The distance to the site's neighbours and substitution energy of 8 sodium-doped crystals are collected here. Each value is the result of a calculation with PBEsol in the unnamed plane-wave code.

<table>
<tr><th>crystal</th><th>crystal structure</th><th>defect</th><th>mean distance to neighbours (Å)</th><th>substitution energy (eV)</th></tr>
<tr><td>ZnS</td><td>wurtzite</td><td>Na-doped, cell of 36 atoms</td><td>2.56</td><td>1.277</td></tr>
<tr><td>InN</td><td>wurtzite</td><td>Na-doped, cell of 48 atoms</td><td>2.34</td><td>3.410</td></tr>
<tr><td>Sc2C</td><td>CdI2 type</td><td>Na-doped, cell of 27 atoms</td><td>2.55</td><td>2.530</td></tr>
<tr><td>SiO2</td><td>P4_2/mnm</td><td>Na-doped, cell of 48 atoms</td><td>2.03</td><td>10.929</td></tr>
<tr><td>HfO2</td><td>P2_1/c</td><td>Na-doped, cell of 24 atoms</td><td>2.33</td><td>11.869</td></tr>
<tr><td>HfMoCN</td><td>P3m1</td><td>Na-doped, cell of 36 atoms</td><td>2.38</td><td>3.134</td></tr>
<tr><td>TiO2</td><td>I4_1/amd</td><td>Na-doped, cell of 54 atoms</td><td>2.28</td><td>9.258</td></tr>
<tr><td>GaSb</td><td>zinc blende</td><td>Na-doped, cell of 32 atoms</td><td>2.86</td><td>1.536</td></tr>
</table>

In most pairs of crystals, the one with the larger distance to the site's neighbours has the lower substitution energy. Na-doped HfO2 and Na-doped SiO2 go against this. Although Na-doped HfO2 has the larger distance to the site's neighbours of the two (2.33 Å and 2.03 Å), its substitution energy of 11.869 eV is higher than the 10.929 eV of Na-doped SiO2. Na-doped InN and Na-doped HfO2 have nearly the same distance to the site's neighbours, 2.34 Å and 2.33 Å, but clearly different substitution energies: 3.410 eV and 11.869 eV. Splitting the table helps here. The 3 crystals that contain oxygen have a mean distance to the site's neighbours of 2.21 Å, the others one of 2.54 Å. The distance to the site's neighbours is largest for Na-doped GaSb, at 2.86 Å, and smallest for Na-doped SiO2, at 2.03 Å. Each defect is neutral, and its energy assumes that atoms are exchanged with the pure elements.